**Lattice parameter a and Fermi velocity calculated for crystals of space group I4/mmm**

Calculations with optB88-vdW in CP2K provided the lattice parameter a and Fermi velocity of the 12 crystals of space group I4/mmm listed here.

| crystal | a (Å) | mean Fermi velocity (×10⁵ m/s) |
|---|---|---|
| PdPt2 | 2.81 | 3.2 |
| AuPt2 | 2.85 | 3.4 |
| Ni3Sn | 3.85 | 3.8 |
| Zr2Pd | 3.35 | 4.0 |
| WGe2 | 3.37 | 4.5 |
| TaPd3 | 3.93 | 5.1 |
| CaGe2 | 4.30 | 5.4 |
| AuCl | 3.79 | 5.6 |
| CaSi2 | 4.23 | 6.1 |
| Pd3Sn | 4.18 | 7.4 |
| YC2 | 3.67 | 9.5 |
| Pt2Si | 3.98 | 10.4 |

Crystals with a higher Fermi velocity mostly have a larger lattice parameter a as well. The tendency fails for YC2 and CaGe2. Although YC2 has the higher Fermi velocity, 9.5 ×10⁵ m/s against 5.4 ×10⁵ m/s, its lattice parameter a of 3.67 Å is smaller than the 4.30 Å of CaGe2. Pt2Si shows the highest Fermi velocity in the table, 10.4 ×10⁵ m/s, while PdPt2 shows the lowest, 3.2 ×10⁵ m/s.